For this exercise we take 17 crystals of space group Aem2 that contain selenium and tabulate their mean nearest-neighbour distance, lattice parameter c and lattice parameter b. Every value was calculated with r2SCAN, using VASP.

```
crystal,mean nearest-neighbour distance (Å),c (Å),b (Å)
ZnIn2Se4,2.526,11.6180,8.1378
CuAgHgGeSe4,2.439,11.4720,8.4147
MgSnSeC,2.255,11.5763,7.5688
CdCu2SnTeSe3,2.496,11.6959,8.4121
Ag2HgGeTe3Se,2.610,12.4856,8.9268
CdAg2SnSe2S2,2.496,11.8881,8.4623
ZrZnCu2Se4,2.415,11.4464,8.1557
MgAg2GeSe4,2.467,11.8771,8.4286
CdAg2SnSe4,2.570,12.1698,8.6918
GaCuSiSe4,2.314,10.3702,7.9393
CuAgHgSnSe4,2.507,12.3172,8.3217
ZnCd2HgSe2S2,2.488,11.8422,8.2699
CdCu2SnSe4,2.444,11.5637,8.3036
CdAg2SnTe2Se2,2.659,12.3606,9.0316
Ga2CuAgSe4,2.415,11.5149,8.0381
ZnCu2GeSe4,2.402,11.1112,7.9295
BeCu2SnSe4,2.317,11.0516,7.9459
```

Crystals with a larger mean nearest-neighbour distance tend, on the whole, to have a larger lattice parameter c as well. Compare ZrZnCu2Se4 with MgSnSeC. The mean nearest-neighbour distance of ZrZnCu2Se4 is larger (2.415 Å against 2.255 Å), while its lattice parameter c is smaller (11.4464 Å against 11.5763 Å).

Whether all of these crystals can actually be made is not something these calculations reveal, and some have so far existed only on paper.